### Computed density of states near the Fermi level and defect formation energy of point defects in crystals that contain yttrium

The following 9 point defects in crystals that contain yttrium were calculated with PBEsol in VASP. The table gives their density of states near the Fermi level and defect formation energy.

```
crystal,crystal structure,defect,DOS within 0.4 eV of the Fermi level (states/eV per atom),defect formation energy (eV)
YSc,WC type,"Y-on-Sc antisite, −2.4% biaxial strain in the (0001) plane, cell of 36 atoms",1.680,0.112
YHfFe4,F-43m,"Hf vacancy, cell of 23 atoms",1.026,2.548
NaYPd10,P6/mmm,"Pd vacancy (12-fold site), cell of 35 atoms",0.830,1.083
YRu3B2,P6/mmm,"B vacancy, cell of 35 atoms",0.737,2.418
YRh2,cubic Laves,"H interstitial, cell of 25 atoms",0.679,0.059
YIr2Si2,P4/nmm,"Y-on-Ir antisite (5-fold site), cell of 30 atoms",0.418,3.553
Y2Sc3N5,R-3m,"Sc vacancy (site 2 of 2), cell of 39 atoms",0.261,9.978
YAl2Ge2,P-3m1,"Al vacancy, cell of 29 atoms",0.249,0.550
YPbPS,P4/mmm,"S-on-P antisite, cell of 32 atoms",0.125,-1.077
```

At 1.680 states/eV per atom, the density of states near the Fermi level of the Y-on-Sc antisite in YSc is the highest in the set. The density of states near the Fermi level of the S-on-P antisite in YPbPS, 0.125 states/eV per atom, is the lowest. Knowing the density of states near the Fermi level of a crystal here says little about its defect formation energy.

Defect energies are given for neutral defects, with atoms exchanged with the pure elements.